Computed density of states near the Fermi level, density and volume per atom of selected crystals that contain nitrogen

This table gives the density of states near the Fermi level, density and volume per atom of 17 crystals that contain nitrogen, as obtained from PBEsol calculations carried out in Quantum ESPRESSO 7.5. The column with the mean atomic mass contains no calculated values. These follow from the formula of each crystal.

```
crystal      structure  mean atomic mass (u)  DOS within 0.2 eV of the Fermi level (states/eV per atom)  density (g/cm³)  volume per atom (Å³)
Sc2BN3           P-3m1                 23.79                                                       0.01            4.301                 9.185
Ba2VBiN4          P4mm                 73.83                                                       0.15            6.911                17.739
In3AsN2           P3m1                 74.57                                                       0.16            6.513                19.012
Hf2W2N5           C2/m                 88.30                                                       0.21           13.097                11.195
Hf3CN2          I4/mmm                 95.92                                                       0.24           13.648                11.670
HfMoN2           P-3m1                 75.61                                                       0.26           11.765                10.673
Bi3N5             Imm2                 87.12                                                       0.31            9.656                14.982
Zr3HfN4          Pm-3m                 63.52                                                       0.32            9.031                11.680
ZrHf2TiN4         Cmmm                 69.01                                                       0.35           10.425                10.993
Sc2CuSnN4        P-6m2                 41.02                                                       0.42            5.197                13.109
VWN2              Imm2                 65.70                                                       0.49           11.801                 9.245
Zr2HfV2N5         R-3m                 53.29                                                       0.50            8.521                10.385
TaNb3VN5           R3m                 58.06                                                       0.53            9.549                10.098
Sr3Zr3In2N2      P-4m2                 79.42                                                       0.57            6.051                21.795
W2N           I4_1/amd                127.23                                                       0.57           17.744                11.907
WN               P-62m                 98.92                                                       0.81           15.293                10.742
V2N               R-3m                 38.63                                                       0.81            6.220                10.313
```

Knowing the density of a crystal in this set tells one little about its density of states near the Fermi level.